The table lists band gap, density, volume per atom and shear modulus for 6 crystals that contain yttrium. I calculated every value with PBE, running the unnamed code. PBE usually gives volumes slightly larger than measured, and so densities slightly too low.

```
crystal,band gap (eV),density (g/cm³),volume per atom (Å³),shear modulus (GPa)
YScAl2O6 (P2_1/c),3.3,4.083,11.54,60.42
YScAlN3 (Cc),2.3,4.038,13.90,52.66
YAl3N4 (Cmmm),1.8,4.620,10.15,136.23
Y2AlGaN4 (P3m1),1.2,4.633,14.81,39.58
Y2Sc3GaN6 (C2/m),0.5,5.219,12.37,97.25
Y2Sc3AlN6 (C2/m),0.2,4.830,12.14,120.60
```

Where the volume per atom is larger, the shear modulus tends to be lower. Against this, Y2Sc3GaN6 has a larger volume per atom than YScAl2O6 (12.37 Å³ against 11.54 Å³), while its shear modulus is higher: 97.25 GPa against 60.42 GPa.